Calculation results for single layers, in-plane Young's modulus and band gap

The table lists the in-plane Young's modulus and band gap of 8 single layers. All values were calculated with PW91 in VASP 6.6.1.

| crystal | in-plane Young's modulus (N/m) | band gap (eV) |
|---|---|---|
| HfSe2 | 66 | 0.64 |
| MoTe2 | 78 | 1.06 |
| AuI | 6 | 2.16 |
| YTeI | 28 | 2.06 |
| HfO2 | 161 | 4.89 |
| HfTe2 | 44 | 0.00 |
| AuBr | 8 | 2.10 |
| BiTeI | 25 | 1.50 |

Here the in-plane Young's modulus does not follow the band gap in any clear pattern.